## Data on antimony-doped crystals: maximum atomic spin moment and maximum gap near the Fermi level

For 10 antimony-doped crystals, the maximum atomic spin moment and maximum gap near the Fermi level were calculated with HSE06@PBE using GPAW, and the results are given below. All calculations use crystal structures relaxed previously with PBE.

```
crystal  crystal structure                                                             defect  max. spin moment of an atom (μB)  max. gap near the Fermi level (eV)
K2Te                  Immm  Sb-doped, +1% biaxial strain in the (110) plane, cell of 24 atoms                             0.251                                 0.9
Zn6TeS5               P3m1                                         Sb-doped, cell of 36 atoms                             0.261                                 1.0
WSiO4                I-4m2                                         Sb-doped, cell of 24 atoms                             0.591                                 1.6
La2PbS4              I-42d                                         Sb-doped, cell of 28 atoms                             0.247                                 1.6
Si3N4                 P31c                                         Sb-doped, cell of 28 atoms                             0.196                                 2.0
SnSiO4              C222_1                                         Sb-doped, cell of 24 atoms                             0.181                                 2.0
Si2N2O              Cmc2_1                                         Sb-doped, cell of 30 atoms                             0.191                                 2.3
Si2GeN4                 P1                                         Sb-doped, cell of 28 atoms                             0.184                                 2.4
ZrO2              P4_2/nmc                                         Sb-doped, cell of 24 atoms                             0.213                                 2.5
SiO2              P4_12_12                                         Sb-doped, cell of 24 atoms                             0.186                                 3.3
```

A larger maximum gap near the Fermi level is, as a rule, accompanied by a smaller maximum atomic spin moment. Sb-doped ZrO2 departs from this pattern relative to Sb-doped SnSiO4. Its maximum gap near the Fermi level is larger, 2.5 eV against 2.0 eV, while its maximum atomic spin moment is larger, 0.213 μB against 0.181 μB. Splitting the table gives a mean maximum gap near the Fermi level of 2.3 eV for the 6 crystals that contain silicon and 1.5 eV for all others. Sb-doped SiO2 has the largest maximum gap near the Fermi level, 3.3 eV, while Sb-doped K2Te has the smallest, 0.9 eV.